## Films with (11-20) faces: surface energy and mean nearest-neighbour distance

The table lists surface energy and mean nearest-neighbour distance for 15 films with (11-20) faces, calculated with PET-OMat-S in UPET 0.3.1.

| crystal | crystal structure | film | surface energy (J/m²) | mean nearest-neighbour distance (Å) |
|---|---|---|---|---|
| SiC3(11-20) | R3m | 8.5 Å | 1.871 | 1.591 |
| CdZnS2(11-20) | R3m | 6.0 Å | 0.364 | 2.356 |
| Bi(11-20) | R-3m | 6.9 Å | 0.518 | 2.982 |
| In3P2N(11-20) | P3m1 | 3.9 Å | 0.386 | 2.302 |
| TaN(11-20) | WC type | 8.9 Å | 2.583 | 2.152 |
| MgZnO2(11-20) | P3m1 | 6.5 Å | 1.119 | 1.929 |
| Ru2N(11-20) | R-3m | 4.1 Å | 1.496 | 1.856 |
| NbWCN(11-20) | P3m1 | 5.8 Å | 2.942 | 2.081 |
| AlInP2(11-20) | P3m1 | 14.0 Å | 0.593 | 2.412 |
| In2PN(11-20) | P3m1 | 9.7 Å | 0.377 | 2.246 |
| GaInSbAs(11-20) | R3m | 6.5 Å | 0.339 | 2.605 |
| Hf2CN(11-20) | R-3m | 8.0 Å | 2.926 | 2.183 |
| Cu4Ag3Pt(11-20) | R3m | 5.4 Å | 1.230 | 2.578 |
| AlBSbN(11-20) | R3m | 5.1 Å | 0.555 | 1.773 |
| AlBN2(11-20) | R3m | 5.7 Å | 0.250 | 1.588 |

- The highest surface energy belongs to NbWCN(11-20) (2.942 J/m²), the lowest to AlBN2(11-20) (0.250 J/m²).
- Surface energy and mean nearest-neighbour distance are not clearly related in these data.
- Averaged over the 3 crystals that contain carbon, the surface energy is 2.580 J/m². Over the remaining crystals it is 0.818 J/m².